The table below gives the calculated density, formation energy and volume per atom of 16 crystals that contain palladium, obtained with MACE-MPA-0 in MACE. Note on the columns: the mean atomic mass is taken from the formula, not calculated.

| crystal | density (g/cm³) | formation energy (eV/atom) | volume per atom (Å³) | mean atomic mass (u) |
|---|---|---|---|---|
| AuPd (Fd-3m) | 15.1 | −0.0563 | 16.660 | 151.69 |
| PdPb2 (I4/mcm) | 11.9 | −0.2142 | 24.317 | 173.61 |
| FePd3 (P4/mmm) | 10.5 | −0.1024 | 14.804 | 93.78 |
| FeCo2Pd5 (Pm) | 10.4 | −0.0020 | 14.110 | 88.23 |
| NiPd (P4/mmm) | 10.3 | 0.0331 | 13.247 | 82.56 |
| Pd2BiSb (P-6m2) | 10.2 | −0.3880 | 22.196 | 135.90 |
| AuPdSn2 (P-3m1) | 10.1 | −0.3620 | 22.134 | 135.20 |
| Co2PdPtGe4 (Pm) | 9.9 | −0.3640 | 14.925 | 88.74 |
| Zn3Pd3GeSn (Pm) | 9.2 | −0.3190 | 15.979 | 88.34 |
| Ni2Pd2SiGe (P-6m2) | 9.1 | −0.4090 | 13.103 | 71.82 |
| MnCoCuPd (Pmm2) | 8.9 | 0.0384 | 13.239 | 70.96 |
| PdAs2 (Pa-3) | 7.6 | −0.3240 | 18.760 | 85.42 |
| Co2NiPdSi3Ge (Pm) | 7.1 | −0.4536 | 12.867 | 54.98 |
| LaGa6Pd (P4/mmm) | 7.0 | −0.5459 | 19.746 | 82.96 |
| CaGa2CdPd (P4/nmm) | 6.2 | −0.5263 | 21.357 | 79.67 |
| Al3Pd2 (P-3m1) | 6.0 | −0.7541 | 16.183 | 58.76 |

Crystals with a higher density tend to have a higher formation energy as well. The tendency does not hold for PdPb2 against MnCoCuPd: the density is higher for PdPb2 (11.9 g/cm³ against 8.9 g/cm³), whereas its formation energy is lower (−0.2142 eV/atom against 0.0384 eV/atom).